The table below holds calculated values of distance to the site's neighbours and maximum gap near the Fermi level for 13 gallium-doped crystals. All of them come from PBE runs in VASP.

```
crystal     crystal structure                                                             defect  mean distance to neighbours (Å)  max. gap near the Fermi level (eV)
SiC                       R3m  Ga-doped, −1% biaxial strain in the (111) plane, cell of 32 atoms                            1.996                                 1.3
Li6ZnO4              P4_2/nmc                                         Ga-doped, cell of 44 atoms                            1.958                                 3.3
Si3GeO8                  Cmmm                                         Ga-doped, cell of 24 atoms                            1.948                                 3.3
TiSi2O6                  C222                                         Ga-doped, cell of 36 atoms                            1.832                                 3.9
Sn3Se4S2                    –                                  Ga-doped, sheet, cell of 27 atoms                            2.599                                 0.7
CaCN2                    R-3m                                         Ga-doped, cell of 32 atoms                            1.728                                 3.1
Al4AsP3                   R3m                                         Ga-doped, cell of 32 atoms                            2.403                                 1.4
Si4SnC5                   R3m                                         Ga-doped, cell of 40 atoms                            2.004                                 1.1
MgZnO2                     Pm                                         Ga-doped, cell of 24 atoms                            2.111                                 1.7
Cs2InAgCl6              Fm-3m                                         Ga-doped, cell of 40 atoms                            2.430                                 0.9
Si4Ge                    R-3m                                         Ga-doped, cell of 30 atoms                            2.425                                 0.3
Li2ZnSnS4                 I-4                                         Ga-doped, cell of 32 atoms                            2.309                                 2.2
HfSiO4                  F-43m                                         Ga-doped, cell of 24 atoms                            1.828                                 4.6
```

The distance to the site's neighbours peaks at 2.599 Å for Ga-doped Sn3Se4S2 and bottoms out at 1.728 Å for Ga-doped CaCN2. The maximum gap near the Fermi level and the distance to the site's neighbours largely move in opposite directions. Ga-doped Li2ZnSnS4 breaks the pattern relative to Ga-doped SiC. Its maximum gap near the Fermi level is larger (2.2 eV against 1.3 eV), and still its distance to the site's neighbours is larger (2.309 Å against 1.996 Å). We split the table: the 5 crystals that contain oxygen average 1.935 Å in distance to the site's neighbours, the others 2.237 Å.